For 10 nitrogen-doped crystals, the substitution energy and gap between filled and empty levels were computed at the PBEsol level in GPAW 26.7.0 and are listed here.

| crystal | crystal structure | defect | substitution energy (eV) | gap between filled and empty levels (eV) |
|---|---|---|---|---|
| PtS | P4_2/mmc | N-doped, −1% biaxial strain in the (001) plane, cell of 32 atoms | 2.936 | 0.000 |
| Si3GeC2 | C222_1 | N-doped, cell of 24 atoms | -0.636 | 0.000 |
| InCu7O4 | P2/m | N-doped, cell of 24 atoms | 1.967 | 0.000 |
| MnS | R-3m | N-doped, cell of 28 atoms | 0.900 | 0.000 |
| VPbO3 | P4mm | N-doped, cell of 30 atoms | 2.522 | 0.087 |
| Ba2ZrHfO6 | P4/mmm | N-doped, cell of 30 atoms | 5.486 | 0.309 |
| TiO2 | P4_2/mnm | N-doped, cell of 24 atoms | 4.994 | 0.413 |
| RbTlO | P4/nmm | N-doped, cell of 24 atoms | 4.829 | 0.415 |
| SrBi2O6 | P-31m | N-doped, cell of 27 atoms | 4.571 | 1.027 |
| GeO2 | P3_121 | N-doped, cell of 27 atoms | 4.602 | 1.055 |

Taking only the 7 crystals that contain oxygen gave a mean gap between filled and empty levels of 0.472 eV. The other crystals averaged 0.000 eV. There was a general trend in the table for the substitution energy to be higher when the gap between filled and empty levels was larger. The trend did not hold for N-doped SrBi2O6 and N-doped Ba2ZrHfO6: N-doped SrBi2O6 had the larger gap between filled and empty levels (1.027 eV, against 0.309 eV for N-doped Ba2ZrHfO6), but its substitution energy, 4.571 eV, was lower than that of N-doped Ba2ZrHfO6, 5.486 eV. The defects were neutral, and their energies are for atoms exchanged with the pure elements.